Below: densities of states near the Fermi level for 14 crystals that contain calcium, as calculated with PBEsol in Quantum ESPRESSO. The crystal structures had been relaxed with PBE before these calculations. The mean atomic mass in the table was not calculated in these runs. It follows from the formula.

| crystal | DOS within 0.2 eV of the Fermi level (states/eV per atom) | mean atomic mass (u) |
|---|---|---|
| CaZrSi2Pb2 (Imm2) | 0.591 | 100.31 |
| CaSb2 (P2_1/m) | 0.339 | 94.53 |
| CaZn2Sb2 (P-3m1) | 0.046 | 82.87 |
| CaPd2As2 (I4/mmm) | 0.384 | 80.55 |
| Sr3Ca (Cu3Au type) | 1.249 | 75.73 |
| CaIrO3 (I4/mcm) | 0.492 | 56.06 |
| CaIrO3 (Cmcm) | 0.563 | 56.06 |
| CaOsO3 (I4/mcm) | 0.553 | 55.66 |
| CaZrSi2Ge2 (Imm2) | 0.442 | 55.46 |
| CaCuSeO (Cmcm) | 0.406 | 49.65 |
| Ca2TaFeO6 (P4/mmm) | 0.274 | 41.29 |
| SrCaCu2O4 (P4/mmm) | 0.185 | 39.85 |
| Ca2VCoO6 (P4/mmm) | 0.430 | 28.60 |
| Ca2LiMg (Heusler) | 1.101 | 27.85 |

The density of states near the Fermi level ranged from 0.046 states/eV per atom for CaZn2Sb2 up to 1.249 states/eV per atom for Sr3Ca. The density of states near the Fermi level and the mean atomic mass did not follow each other in any clear way here. These calculations did not show whether all of these crystals can be made. Some of them exist only on paper.